# Comparing crystals that contain silicon by density, formation energy and mean nearest-neighbour distance

Below are 8 crystals that contain silicon with their density, formation energy and mean nearest-neighbour distance, as calculated in MACE with MACE-MPA-0. The mean atomic mass is not a calculated result. It follows directly from the formula.

```
crystal       structure  mean atomic mass (u)  density (g/cm³)  formation energy (eV/atom)  mean nearest-neighbour distance (Å)
Zr3RuW2Si3         Amm2                  91.9            9.269                       -0.72                                2.589
Cu3Si        Cu3Au type                  54.7            7.549                       -0.05                                2.572
ZrNbSi2          Pmc2_1                  60.1            6.042                       -0.74                                2.546
NiPt3Si4         Pmc2_1                  94.5           10.817                       -0.64                                2.382
Ti3NiSi8          Pm-3m                  35.6            3.596                       -0.12                                2.346
HfTiSi8C10           Cm                  28.6            4.195                       -0.14                                1.918
TiSi2GeN4O2          P1                  26.5            3.258                       -1.44                                1.726
SiO2               Pccn                  20.0            2.379                       -2.96                                1.622
```

The mean nearest-neighbour distance ranges from 1.622 Å for SiO2 up to 2.589 Å for Zr3RuW2Si3. There is a rough trend that the mean nearest-neighbour distance is larger where the density is higher. NiPt3Si4 and Cu3Si go the other way. Although the density of NiPt3Si4 (10.817 g/cm³) is higher than that of Cu3Si (7.549 g/cm³), the mean nearest-neighbour distance of NiPt3Si4 (2.382 Å) is smaller than that of Cu3Si (2.572 Å).